### Calculated electron affinity, band gap and ionisation energy for films that contain germanium

The table lists the electron affinity, band gap and ionisation energy of 11 films that contain germanium, all calculated with PBE in Quantum ESPRESSO 7.5. Before these calculations, we relax the crystal structures with PBEsol.

| crystal | crystal structure | film | electron affinity (eV) | band gap (eV) | ionisation energy (eV) |
|---|---|---|---|---|---|
| ZrGeO4(100) | I-4m2 | 5.7 Å | 3.64 | 2.70 | 6.344 |
| SiGeO4(010) | Cmmm | 12.3 Å | 5.49 | 2.26 | 7.751 |
| SiGe2Sn(11-20) | R3m | 4.1 Å, H-capped | 3.10 | 1.86 | 4.952 |
| GeSnO4(010) | Cmmm | 6.6 Å | 6.29 | 1.38 | 7.672 |
| Si2Ge(110) | C2/m | 11.1 Å, H-capped | 3.57 | 1.21 | 4.789 |
| SiGe(10-10) | wurtzite | 6.8 Å, H-capped | 3.49 | 1.06 | 4.547 |
| HfGeO4(100) | Cmmm | 9.8 Å | 6.86 | 0.81 | 7.670 |
| MgGeN2(11-20) | P3m1 | 11.2 Å | 4.03 | 0.73 | 4.766 |
| Ge3Se2O4(101) | – | 7 Å, Se at the surface | 4.55 | 0.69 | 5.241 |
| Mg2Ge(111) | – | 11 Å, Mg at the surface | 2.79 | 0.51 | 3.302 |
| Sc2GeTe3Se(010) | Imm2 | 8.7 Å | 4.15 | 0.28 | 4.431 |

Where the electron affinity is larger, the ionisation energy tends to be higher too. Sc2GeTe3Se(010) and SiGe2Sn(11-20) break the tendency. The electron affinity is larger for Sc2GeTe3Se(010) (4.15 eV, against 3.10 eV), while the ionisation energy is lower for Sc2GeTe3Se(010) (4.431 eV, against 4.952 eV). The ionisation energy is highest for SiGeO4(010) and lowest for Mg2Ge(111): 7.751 eV against 3.302 eV.